Point defects in crystals that contain nitrogen and their calculated distance to the site's neighbours, density of states near the Fermi level and change in volume per atom

We list below the distance to the site's neighbours, density of states near the Fermi level and change in volume per atom of 12 point defects in crystals that contain nitrogen. None of these numbers is measured: all come from PBE calculations run in VASP 6.6.1.

| crystal | crystal structure | defect | mean distance to neighbours (Å) | DOS within 0.4 eV of the Fermi level (states/eV per atom) | change in volume (%) |
|---|---|---|---|---|---|
| Hf2TaNbN4 | P3m1 | W-doped, cell of 32 atoms | 2.2016 | 0.257 | -0.4 |
| Hf2TiCN2 | P3m1 | 25% Zr | 2.3071 | 0.309 | 0.7 |
| HfN | rock salt | 25% W | 2.2596 | 0.385 | -2.9 |
| Ti2CN | I4_1/amd | 25% B | 2.1793 | 0.293 | 1.3 |
| ZrTi2N3 | I4/mmm | W-doped, cell of 30 atoms | 2.2242 | 0.413 | 0.2 |
| Zr4HfN5 | I4/m | C-doped, cell of 40 atoms | 2.2769 | 0.316 | 0.4 |
| WMoN2 | P3m1 | Nb-doped, cell of 32 atoms | 2.2164 | 0.415 | 0.4 |
| Hf4C3N | R-3m | 25% Zr, −0.5% biaxial strain in the (0001) plane | 2.3443 | 0.155 | 0.6 |
| Zr3Ti4N7 | Immm | 25% Sn | 2.3470 | 0.380 | 6.7 |
| Zr7HfN8 | I4/mmm | 14.3% Sn | 2.3366 | 0.317 | 2.7 |
| ZrHfN2 | P-6m2 | 25% C | 2.2845 | 0.263 | 2.0 |
| Hf2Ti2AlN3 | P6_3/mmc | 5.56% As | 2.4898 | 0.310 | 2.9 |

The distance to the site's neighbours is largest for Hf2Ti2AlN3 with 5.56% As, at 2.4898 Å, and smallest for Ti2CN with 25% B, at 2.1793 Å. If we compare two crystals, the one with the larger distance to the site's neighbours will in most cases also have the larger change in volume per atom. HfN with 25% W and Ti2CN with 25% B go against this. Although HfN with 25% W has the larger distance to the site's neighbours of the two (2.2596 Å and 2.1793 Å), its change in volume per atom of -2.9 % is smaller than the 1.3 % of Ti2CN with 25% B. Likewise, Hf4C3N with 25% Zr has a larger distance to the site's neighbours than ZrHfN2 with 25% C (2.3443 Å and 2.2845 Å), while its change in volume per atom is smaller: 0.6 % for Hf4C3N with 25% Zr and 2.0 % for ZrHfN2 with 25% C. The distance to the site's neighbours hardly differs between Hf4C3N with 25% Zr (2.3443 Å) and Zr3Ti4N7 with 25% Sn (2.3470 Å). Their changes in volume per atom, however, are quite different, 0.6 % against 6.7 %.